Calculations with PBE in VASP were performed for 12 films with (10-10) faces, and the resulting electron affinity and band gap are collected in the table below. All calculations were performed on structures previously relaxed with PBEsol.

| crystal | crystal structure | film | electron affinity (eV) | band gap (eV) |
|---|---|---|---|---|
| AgCl(10-10) | wurtzite | 14.5 Å | 4.851 | 1.504 |
| HgS(10-10) | P6_3mc | 7.2 Å | 4.605 | 0.419 |
| Al2GaInO6(10-10) | P-3m1 | 5.5 Å | 4.522 | 1.747 |
| CdSe(10-10) | wurtzite | 11.2 Å | 4.430 | 1.206 |
| AlInO3(10-10) | P6_3/mmc | 11.3 Å | 4.176 | 1.360 |
| Ge3Sn(10-10) | P-3m1 | 10.8 Å, H-capped | 3.986 | 0.299 |
| ZnSe(10-10) | – | 10 Å, Se at the surface | 3.839 | 1.768 |
| Ge(10-10) | P6_3/mmc | 17.3 Å, H-capped | 3.777 | 0.378 |
| SiGe2Sn(10-10) | P6_3mc | 7.1 Å, H-capped | 3.762 | 0.747 |
| ScIn3N4(10-10) | – | 12 Å, Sc at the surface | 2.870 | 0.725 |
| SnC(10-10) | P6_3mc | 6.2 Å, H-capped | 2.494 | 2.134 |
| BaCl2(10-10) | P-62m | 13.9 Å | 2.094 | 4.758 |

No consistent connection is found between the electron affinity and the band gap of the crystals listed. AgCl(10-10) is found to have the largest electron affinity in the table (4.851 eV), while BaCl2(10-10) has the smallest (2.094 eV).